# Maximum gap near the Fermi level, change in volume per atom and distance to the site's neighbours for a set of point defects in crystals that contain tungsten

Listed below are the maximum gap near the Fermi level, change in volume per atom and distance to the site's neighbours of 8 point defects in crystals that contain tungsten. All values were obtained from r2SCAN+D3(BJ)-ATM calculations in the unnamed code.

```
crystal   crystal structure                                            defect  max. gap near the Fermi level (eV)  change in volume (%)  mean distance to neighbours (Å)
WMo3SeS7               P3m1                        Cl-doped, cell of 48 atoms                               0.745                  -0.1                            2.522
WMoS4                 P-6m2  25% Sc, −0.5% biaxial strain in the (0001) plane                               0.750                  -1.0                            2.452
WMo3S8                   Cm                        Ta-doped, cell of 48 atoms                               0.647                  -0.3                            2.438
W2SeS3                 P3m1                         P-doped, cell of 24 atoms                               0.847                  -0.9                            2.419
CaWO4                I4_1/a                        Mg-doped, cell of 24 atoms                               4.328                  -4.1                            2.328
ZnWO4                  P2/c                        Hf-doped, cell of 24 atoms                               3.399                   0.9                            2.087
MgWO4                  P2/c                        Cu-doped, cell of 24 atoms                               1.583                  -0.2                            2.077
HfW2O8                P-3m1                        Ta-doped, cell of 33 atoms                               4.086                   0.3                            1.846
```

Crystals with a larger maximum gap near the Fermi level tend to have a smaller distance to the site's neighbours, although not without exception. Although the maximum gap near the Fermi level of Mg-doped CaWO4 (4.328 eV) is larger than that of Cu-doped MgWO4 (1.583 eV), the distance to the site's neighbours of Mg-doped CaWO4 (2.328 Å) is larger than that of Cu-doped MgWO4 (2.077 Å). Of the crystals in the table, Mg-doped CaWO4 has the largest maximum gap near the Fermi level (4.328 eV) and Ta-doped WMo3S8 the smallest maximum gap near the Fermi level (0.647 eV).